We ran HLE17 calculations in VASP 6.6.1 for 13 crystals that contain indium, and the table gives their minimum direct gaps. The crystal structures had been relaxed with r2SCAN before these calculations. The column for mean atomic mass is taken from the formula, not from the calculations.

```
crystal,structure,minimum direct gap (eV),mean atomic mass (u)
AlGa2In2P5,R3m,1.27,55
Al3In2As4P,Imm2,1.36,64
Sc2GaIn2N5,R-3m,1.96,46
TaInPt,half-Heusler,0.35,164
Al3In2As3P2,R3m,1.18,60
YSc2In2N5,R-3m,1.67,48
AlIn2As2P,Cm,0.91,73
AlInSbAs,P3m1,0.22,85
InP,zinc blende,0.93,73
Al3GaInN5,R3m,1.47,34
Al3GaInSb5,R3m,0.25,87
GaIn4N5,R-3m,0.46,60
Al3GaInP5,R3m,1.74,42
```

No crystal here exceeds the minimum direct gap of Sc2GaIn2N5, which is 1.96 eV, and none falls below that of AlInSbAs, which is 0.22 eV. In most pairs, the crystal with the higher mean atomic mass has the smaller minimum direct gap. Sc2GaIn2N5 and Al3GaInN5 go against this. The mean atomic mass is 46 u for Sc2GaIn2N5 and 34 u for Al3GaInN5, while the minimum direct gap is 1.96 eV for Sc2GaIn2N5 and 1.47 eV for Al3GaInN5, so Sc2GaIn2N5 has the larger minimum direct gap despite its higher mean atomic mass.